### Point defects in crystals that contain phosphorus: change in volume per atom and substitution energy

We calculated the change in volume per atom and substitution energy of 11 point defects in crystals that contain phosphorus with PBEsol. The runs were done in VASP 6.6.1. The table shows the results.

| crystal | crystal structure | defect | change in volume (%) | substitution energy (eV) |
|---|---|---|---|---|
| In2AsP | P-4m2 | C-doped, cell of 24 atoms | −3.6 | 3.329 |
| Ga4In2As5P | Pmm2 | Zn-doped, cell of 24 atoms | −0.4 | 0.677 |
| Al3Ga2AsP4 | R3m | Zn-doped, cell of 30 atoms | −0.4 | 1.338 |
| CaCuP | P6_3/mmc | S-doped, cell of 24 atoms | 0.2 | −0.090 |
| TaNbP4 | Cm | Hf-doped, cell of 36 atoms | 0.7 | 0.011 |
| Ga3SbAsP | P3m1 | Bi-doped, cell of 24 atoms | 0.9 | 0.575 |
| AlB2AsP2 | Imm2 | Sn-doped, cell of 30 atoms | 1.3 | 2.000 |
| AlIn3P4 | P-42m | Pb-doped, −2.4% biaxial strain in the (001) plane, cell of 32 atoms | 2.0 | 2.400 |
| AlBP2 | P3m1 | Si-doped, cell of 36 atoms | 2.4 | 0.062 |
| TiCrP | P-62m | Nb-doped, cell of 27 atoms | 2.4 | 0.735 |
| K2Be2AsP | P-6m2 | Te-doped, cell of 24 atoms | 2.6 | 0.573 |

- The largest value of the substitution energy is 3.329 eV, for C-doped In2AsP. The smallest is −0.090 eV, for S-doped CaCuP.
- In this table, the change in volume per atom does not follow the substitution energy in any clear way.
- The 3 crystals that contain indium have a mean substitution energy of 2.135 eV. The others have a mean of 0.650 eV.